Here 8 crystals of two elements appear with their density of states near the Fermi level, formation energy and mean nearest-neighbour distance, each computed with revPBE using the unnamed code.

```
crystal,DOS within 0.2 eV of the Fermi level (states/eV per atom),formation energy (eV/atom),mean nearest-neighbour distance (Å)
ZnPb3 (P6_3/mmc),0.50,0.11,3.40
ZnPb3 (Fm-3m),0.50,0.11,3.37
TiSi2 (fluorite),1.04,0.16,2.59
InSn (NiAs type),0.51,0.11,3.16
InSn (Cmme),0.47,0.04,3.29
InSn (CsCl type),0.56,0.06,3.34
NbAu7 (Im-3m),1.49,0.18,2.88
CoSi2 (fluorite),0.36,-0.43,2.33
```

CoSi2 shows the lowest density of states near the Fermi level, 0.36 states/eV per atom, and NbAu7 the highest, 1.49 states/eV per atom. The table shows a tendency for the density of states near the Fermi level to increase with the formation energy. ZnPb3 (P6_3/mmc) breaks the pattern relative to InSn (CsCl type). Its formation energy is higher (0.11 eV/atom against 0.06 eV/atom), and still its density of states near the Fermi level is lower (0.50 states/eV per atom against 0.56 states/eV per atom).